**Computed density of states near the Fermi level, work function and net spin moment per atom for a set of films with (110) faces**

For 14 films with (110) faces, the density of states near the Fermi level, work function and net spin moment per atom were calculated with PBE in SIESTA 5.4.2, and the table gathers the results. The structures themselves come from an earlier relaxation with PBEsol.

| crystal | crystal structure | film | DOS within 0.2 eV of the Fermi level (states/eV per atom) | work function (eV) | net moment per atom (μB) |
|---|---|---|---|---|---|
| CoAg(110) | P4/nmm | 5.8 Å | 0.66 | 4.33 | 0.906 |
| Fe2CoNiB2(110) | Fmm2 | 7.1 Å | 0.77 | 4.30 | 0.931 |
| Mn2ZnAl(110) | P4/mmm | 5.7 Å | 0.79 | 4.05 | 1.448 |
| Fe2CoPd(110) | P4/mmm | 7.6 Å | 0.84 | 4.39 | 1.985 |
| AlFe(110) | CsCl type | 4.0 Å | 0.88 | 4.19 | 1.089 |
| FeCo2Ge(110) | Heusler | 4.0 Å | 0.89 | 4.45 | 1.302 |
| Fe3Ni2(110) | C2/m | 11.2 Å | 0.92 | 4.33 | 1.802 |
| Fe3Pd(110) | Fm-3m | 6.2 Å | 0.98 | 4.47 | 2.243 |
| Ta2CoMo(110) | Heusler | 6.6 Å | 0.98 | 4.30 | 0.087 |
| AlFe2Co(110) | P4/mmm | 7.7 Å | 1.00 | 4.40 | 1.548 |
| TiNi2W(110) | P4/mmm | 5.6 Å | 1.10 | 3.56 | 0.137 |
| FeNi(110) | P4/mmm | 5.1 Å | 1.21 | 4.33 | 1.783 |
| AlCo2Pt(110) | Pmmm | 6.4 Å | 1.24 | 4.70 | 0.774 |
| NiPd(110) | – | 8 Å, Ni at the surface | 1.64 | 4.74 | 0.564 |

As far as this table goes, net spin moment per atom and density of states near the Fermi level appear unrelated. The largest net spin moment per atom in the table belongs to Fe3Pd(110), at 2.243 μB, and the smallest net spin moment per atom to Ta2CoMo(110), at 0.087 μB.